Films that contain indium: mean nearest-neighbour distance, electron affinity and ionisation energy

The mean nearest-neighbour distance, electron affinity and ionisation energy given here for 13 films that contain indium are computed values. They come from PBEsol calculations carried out with GPAW 26.7.0.

| crystal | crystal structure | film | mean nearest-neighbour distance (Å) | electron affinity (eV) | ionisation energy (eV) |
|---|---|---|---|---|---|
| Ga2InAs3(11-20) | P3m1 | 4.1 Å | 2.4472 | 3.693 | 5.231 |
| Al3Ga2InAs6(010) | Cm | 12.2 Å | 2.4622 | 4.297 | 5.173 |
| AlInSe3(11-20) | R3c | 10.0 Å | 2.4856 | 4.939 | 5.787 |
| InP(10-10) | wurtzite | 7.2 Å | 2.4909 | 4.010 | 5.195 |
| GaInAs2(11-20) | R3m | 6.2 Å | 2.5009 | 4.708 | 4.989 |
| In2AsP(11-20) | R3m | 10.6 Å | 2.5513 | 4.149 | 5.012 |
| Ga2InSb2As(11-20) | P3m1 | 8.6 Å | 2.5751 | 4.005 | 4.688 |
| InAs(110) | zinc blende | 6.5 Å | 2.6268 | 4.580 | 4.912 |
| GaIn4Sb5(100) | Imm2 | 6.8 Å | 2.7504 | 4.512 | 4.623 |
| InTe(010) | C2/m | 6.7 Å | 2.7614 | 4.670 | 4.815 |
| InSb(110) | zinc blende | 6.9 Å | 2.8146 | 4.486 | 4.617 |
| AgInTe2(11-20) | R3m | 4.4 Å | 2.8289 | 3.958 | 4.706 |
| InBi(110) | zinc blende | 11.8 Å | 2.8913 | 4.097 | 4.127 |

- There is an inverse tendency between ionisation energy and mean nearest-neighbour distance. Crystals with a higher ionisation energy mostly show a smaller mean nearest-neighbour distance.
- Compare InTe(010) with Ga2InSb2As(11-20). The ionisation energy is 4.815 eV for InTe(010) and 4.688 eV for Ga2InSb2As(11-20). The mean nearest-neighbour distance, however, is 2.7614 Å for InTe(010) and 2.5751 Å for Ga2InSb2As(11-20), so that of InTe(010) is larger.
- AgInTe2(11-20) and GaIn4Sb5(100) likewise depart from the tendency. Of the two, AgInTe2(11-20) has the higher ionisation energy (4.706 eV against 4.623 eV). Its mean nearest-neighbour distance (2.8289 Å) is still larger than that of GaIn4Sb5(100) (2.7504 Å).